Crystals of space group F-43m that contain iridium: lattice parameter a and maximum zone-centre phonon frequency without LO shift

The table lists lattice parameter a and maximum zone-centre phonon frequency without LO shift for 10 crystals of space group F-43m that contain iridium, calculated with PBEsol in VASP 6.6.1.

\begin{tabular}{lrr}
\hline
crystal & a (Å) & max. phonon at Γ, no LO shift (cm⁻¹) \\
\hline
BaTiGaIr & 6.70 & 177 \\
CaHfZnIr & 6.64 & 257 \\
MgZrTlIr & 6.60 & 281 \\
SrTiGaIr & 6.55 & 216 \\
MgZrAlIr & 6.39 & 337 \\
TiAlCuIr & 6.04 & 306 \\
Li2ZnIr & 5.92 & 436 \\
Li2GaIr & 5.92 & 446 \\
AlCoCuIr & 5.81 & 334 \\
MnCoIrSi & 5.79 & 292 \\
\hline
\end{tabular}

Where the maximum zone-centre phonon frequency without LO shift is higher, the lattice parameter a is usually smaller. Compare MgZrAlIr and MnCoIrSi: the maximum zone-centre phonon frequency without LO shift is higher for MgZrAlIr (337 cm⁻¹, against 292 cm⁻¹), but the lattice parameter a is larger (6.39 Å, against 5.79 Å). Of all crystals here, BaTiGaIr has the largest lattice parameter a and MnCoIrSi the smallest.